### Table of maximum gap near the Fermi level and change in volume per atom for silver-doped crystals

This table covers 7 silver-doped crystals. For each crystal it gives the maximum gap near the Fermi level and change in volume per atom. The values come from calculations with rev-vdW-DF2, run in VASP.

| crystal | crystal structure | defect | max. gap near the Fermi level (eV) | change in volume (%) |
|---|---|---|---|---|
| CdH2O2 | P-3m1 | Ag-doped, +1% biaxial strain in the (0001) plane, cell of 30 atoms | 0.64 | -0.60 |
| ZnPbS2 | P6_3mc | Ag-doped, cell of 32 atoms | 0.92 | -0.66 |
| CdPbSeS | P3m1 | Ag-doped, cell of 36 atoms | 0.45 | -0.81 |
| SnPb3O4 | P4mm | Ag-doped, cell of 32 atoms | 1.14 | -0.92 |
| Ge2Sb2Te5 | P-3m1 | Ag-doped, cell of 36 atoms | 0.39 | -1.28 |
| CdPb2I6 | P3m1 | Ag-doped, cell of 36 atoms | 1.89 | -1.77 |
| Sn4SeS3 | Imm2 | Ag-doped, cell of 24 atoms | 0.52 | -2.63 |

Knowing the maximum gap near the Fermi level of a crystal here says little about its change in volume per atom. No crystal in the table has a change in volume per atom above that of Ag-doped CdH2O2, which is -0.60 %. None has a change in volume per atom below that of Ag-doped Sn4SeS3, which is -2.63 %.